Band gaps for a set of crystals of space group I-4m2

For 11 crystals of space group I-4m2, we calculated the band gaps using PBE as implemented in VASP 6.6.1, and the results are collected here. The mean atomic mass is not a calculated result but follows directly from the formula.

```
crystal,band gap (eV),mean atomic mass (u)
Zn3Cd2S5,1.4,58
Ga2InN3,0.5,49
SrCl2,3.3,53
Mg2Cd3Te5,1.2,102
Ga3As2P,0.6,65
Ga2BAs3,0.5,63
Ti8H,0.0,43
Sn2H3Br,0.0,53
BeCd2S3,1.7,55
ZnTl2,0.0,158
AlGa2P3,1.7,43
```

We find no clear connection between the band gap and the mean atomic mass in this set.